**Data for single layers: band gap and ionisation energy**

The table below lists the band gap and ionisation energy of 21 single layers, as calculated with HSE06@PBE in GPAW. The structures used here were obtained beforehand by relaxation with PBEsol.

| crystal | band gap (eV) | ionisation energy (eV) |
|---|---|---|
| GaClO | 2.45 | 8.9 |
| AlHSO | 4.59 | 6.4 |
| GeSnS4 | 1.75 | 7.0 |
| NaAgBi2Cl8 | 3.12 | 7.4 |
| ZrHf2Se4S2 | 1.40 | 6.1 |
| CdGeCl6 | 4.04 | 8.7 |
| ZnPbCl6 | 3.02 | 9.0 |
| GaBiS3 | 2.50 | 6.4 |
| BiSb3Se2S4 | 1.26 | 6.1 |
| GeSnSe2 | 1.47 | 4.6 |
| BiSb3Te2Se2S2 | 1.06 | 5.4 |
| SrBiTe2F | 0.93 | 5.3 |
| ZnSiCl6 | 5.36 | 8.5 |
| Zr3PtSe8 | 0.97 | 5.7 |
| AlP | 3.21 | 5.8 |
| Bi4Se5S | 1.38 | 6.2 |
| As2Se2S | 2.26 | 5.7 |
| ZrCl2 | 1.54 | 4.0 |
| MoTe4Br | 1.50 | 5.3 |
| Hf2SnO6 | 5.23 | 9.3 |
| Na2SnH6S6 | 3.83 | 6.5 |

Of the crystals listed, Hf2SnO6 has the highest ionisation energy, at 9.3 eV, and ZrCl2 the lowest, at 4.0 eV. A larger band gap tends to go with a higher ionisation energy in this table. AlHSO and GaClO run against this tendency. Although AlHSO has the larger band gap (4.59 eV, compared with 2.45 eV for GaClO), its ionisation energy of 6.4 eV is lower than the 8.9 eV of GaClO. Averaged over the 3 crystals that contain oxygen, the ionisation energy is 8.2 eV, and averaged over the others, 6.3 eV.